Progress table: minimum direct gap and formation energy of crystals of space group I4/mcm that contain oxygen

In this round I calculated minimum direct gap and formation energy for 12 crystals of space group I4/mcm that contain oxygen using GPAW with PBEsol, and I list the values here. I list the mean atomic mass for reference. It comes from the chemical formula, not from the calculations.

```
crystal,mean atomic mass (u),minimum direct gap (eV),formation energy (eV/atom)
ZrZnO3,40.92,0.656,-2.26
Ba4NaBi3O,135.03,0.693,-1.26
SrTaNO2,62.91,0.783,-2.44
MgSnO3,38.20,1.905,-1.84
SrTiO3,36.70,1.973,-3.24
MgHfO3,50.16,2.062,-2.87
MgTiO3,24.03,2.309,-2.78
CaTiO3,27.19,2.369,-3.21
YAlO3,32.78,3.615,-3.37
CaZrO3,35.86,3.731,-3.33
SrZrO3,45.37,3.741,-3.38
SrHfO3,62.82,4.117,-3.41
```

As far as I can see, the minimum direct gap tends to run against the formation energy: where the formation energy is higher, the minimum direct gap is usually smaller. The trend does not hold for MgTiO3 and SrTiO3. Although the formation energy of MgTiO3 is higher (−2.78 eV/atom compared with −3.24 eV/atom), its minimum direct gap of 2.309 eV is larger than the 1.973 eV of SrTiO3. For the series MgTiO3 2.309 eV, CaTiO3 2.369 eV, SrTiO3 1.973 eV, in which a single element moves down its group, the minimum direct gap does not follow a single direction.